This entry collects 9 crystals of space group Fddd. For each one I list the density, mean nearest-neighbour distance, Young's modulus and Debye temperature, calculated in MACE 0.3.16 at the MACE-MPA-0 level.

```
crystal    density (g/cm³)  mean nearest-neighbour distance (Å)  Young's modulus (GPa)  elastic Debye temperature (K)
NbGe2                 8.04                                 2.68                  276.6                          483.4
Al2Ru                 6.20                                 2.58                  254.8                          555.1
HfSi2                 8.05                                 2.65                  216.6                          429.1
Ga2Ru                 9.23                                 2.58                  205.8                          401.2
In2Ru                 9.82                                 2.84                  100.1                          245.2
SrMn2O4               4.63                                 2.02                   94.3                          390.7
LiAuTe                6.85                                 2.70                   19.6                          114.5
Rb2Pd3Te4             5.78                                 2.92                   15.8                          106.2
K2Pd3Te4              5.48                                 2.91                   12.1                           95.7
```

I see a tendency for the Young's modulus to be higher where the Debye temperature is higher. One exception is Al2Ru: its Debye temperature is higher than that of NbGe2 (555.1 K against 483.4 K), yet its Young's modulus is lower (254.8 GPa against 276.6 GPa).